## Table of density, volume per atom and formation energy for crystals of space group P-3m1

The density, volume per atom and formation energy in this table rest on calculations with PBEsol in VASP 6.6.1 and cover 12 crystals of space group P-3m1. The formula of each crystal fixes its mean atomic mass, so this column is not a calculated result.

```
crystal,density (g/cm³),volume per atom (Å³),mean atomic mass (u),formation energy (eV/atom)
La2ScIn9,7.6,24.81,113,-0.46
Y3Cu2Au,7.8,20.95,98,-0.44
ZrTa5C6,13.2,11.22,89,-0.73
Ni2Cu7Sn2Sb,9.4,13.59,77,-0.01
Hf2VN3,12.0,10.42,75,-1.67
Ga3Ni2Ru,9.5,12.46,71,-0.36
Zn3Se2S,6.1,17.50,64,-0.44
LiGaSe2,5.2,18.84,59,-0.77
Ni2IrSi6,6.4,13.81,53,-0.49
ZnBe2Cu3,7.2,10.54,46,-0.07
Rb2LiRhF6,4.3,15.23,39,-2.40
LiNbO2,5.2,10.44,33,-2.03
```

Of all entries, ZrTa5C6 has the highest density (13.2 g/cm³) and Rb2LiRhF6 the lowest density (4.3 g/cm³). The table shows a tendency for the mean atomic mass to be higher when the density is higher. One exception involves Hf2VN3 and La2ScIn9. The density of Hf2VN3 (12.0 g/cm³) exceeds that of La2ScIn9 (7.6 g/cm³), while its mean atomic mass (75 u) is lower than that of La2ScIn9 (113 u). Although the atoms of La2ScIn9 are heavier, La2ScIn9 is the less dense of the two, because its atoms take up more room: 24.81 Å³ per atom against 10.42 Å³ for Hf2VN3. A mean density of 4.9 g/cm³ holds for the 3 crystals that contain lithium, against 8.8 g/cm³ for the rest.